For 11 point defects in crystals that contain oxygen, the maximum gap near the Fermi level and maximum atomic spin moment listed here were obtained from calculations with MS1, carried out in VASP. Structural relaxation preceded these calculations and was carried out with r2SCAN.

```
crystal     crystal structure                                      defect  max. gap near the Fermi level (eV)  max. spin moment of an atom (μB)
In2O3                    R-3c                  Be-doped, cell of 30 atoms                               1.283                             0.264
SrTiO3                 I4/mcm                  Ba-doped, cell of 40 atoms                               1.548                             0.284
CaO                 rock salt                  Si-doped, cell of 32 atoms                               1.558                             0.512
Mg2VO3                   Immm                 V vacancy, cell of 47 atoms                               2.040                             2.548
SrSiO3       cubic perovskite                   H-doped, cell of 40 atoms                               2.315                             0.256
In2Si2O7                Fd-3m                  Zn-doped, cell of 44 atoms                               2.542                             0.101
Ga2O3                    C2/m                  Ca-doped, cell of 30 atoms                               2.606                             0.206
Y3TaO7                   Cmcm                  Hf-doped, cell of 44 atoms                               2.968                             0.528
Mg14Ge5O24               Pbam  Mg vacancy (site 6 of 6), cell of 85 atoms                               3.298                             0.521
HfO2                   P2_1/c                  Cd-doped, cell of 24 atoms                               3.857                             0.460
ScTaO4                   P2/c                  Hf-doped, cell of 24 atoms                               4.390                             0.200
```

- At the upper end of the range in maximum atomic spin moment stands the V vacancy in Mg2VO3, with 2.548 μB. At the lower end stands Zn-doped In2Si2O7, with 0.101 μB.
- Within this set of crystals, the maximum gap near the Fermi level shows no evident dependence on the maximum atomic spin moment.
- Si-doped CaO and the Mg vacancy in Mg14Ge5O24 have nearly the same maximum atomic spin moment (0.512 μB and 0.521 μB) but clearly different values of maximum gap near the Fermi level (1.558 eV and 3.298 eV).